This table collects 6 crystals that contain titanium. Their band gaps were calculated with ABINIT 10.8.3 at the PW91 level. Structure relaxation was done in an earlier step, using r2SCAN. Unlike the other columns, the mean atomic mass is worked out from the formula alone.

```
crystal,structure,mean atomic mass (u),band gap (eV)
Ti2AlW2C3,P3m1,65.80,0.0
TiO2,fluorite,26.62,1.1
ZrTi3Si3Ge,Pm,48.96,0.0
TiSiO4,F-43m,23.32,4.1
Ti3TaSi3Ge,Pm,60.18,0.0
Cs2TiCl6,Fm-3m,58.49,2.3
```

As a rule of thumb for this set, the higher the mean atomic mass, the smaller the band gap, with some exceptions. An example that goes the other way: the mean atomic mass of Cs2TiCl6 (58.49 u) is higher than that of TiO2 (26.62 u), and still Cs2TiCl6 has a larger band gap, 2.3 eV compared with 1.1 eV.